Results of a calculation of minimum direct gap and effective electron mass for crystals that contain hafnium

The following table gives calculated values of minimum direct gap and effective electron mass for 10 crystals that contain hafnium. The calculations were carried out in VASP at the SCAN level. The structures used here were not relaxed in the present calculations but had previously been relaxed with r2SCAN. No calculation was needed for the mean atomic mass, which is obtained directly from the chemical formula.

| crystal | structure | mean atomic mass (u) | minimum direct gap (eV) | electron mass (mₑ) |
|---|---|---|---|---|
| Hf3SnO8 | Amm2 | 65 | 3.642 | 0.540 |
| ZrHf3O8 | P1 | 63 | 4.845 | 1.939 |
| Ba2HfTiO6 | P4/mmm | 60 | 2.798 | 0.702 |
| HfSn3O8 | Cmmm | 55 | 1.599 | 0.221 |
| ZrHf2SiO8 | P2 | 50 | 4.178 | 0.925 |
| Hf2SiGeO8 | I-4 | 49 | 5.266 | 1.393 |
| Ca2ZrHfO6 | P4/mmm | 45 | 4.344 | 0.523 |
| HfSi3PbO9 | P-6c2 | 44 | 4.082 | 1.607 |
| ZrHfTi2O8 | P422 | 41 | 3.452 | 3.269 |
| Mg4HfSnO8 | P2/m | 37 | 4.239 | 0.419 |

In the present set, the minimum direct gap varies without any clear dependence on the effective electron mass. At the upper end of the minimum direct gap values stands Hf2SiGeO8 with 5.266 eV, and at the lower end stands HfSn3O8 with 1.599 eV.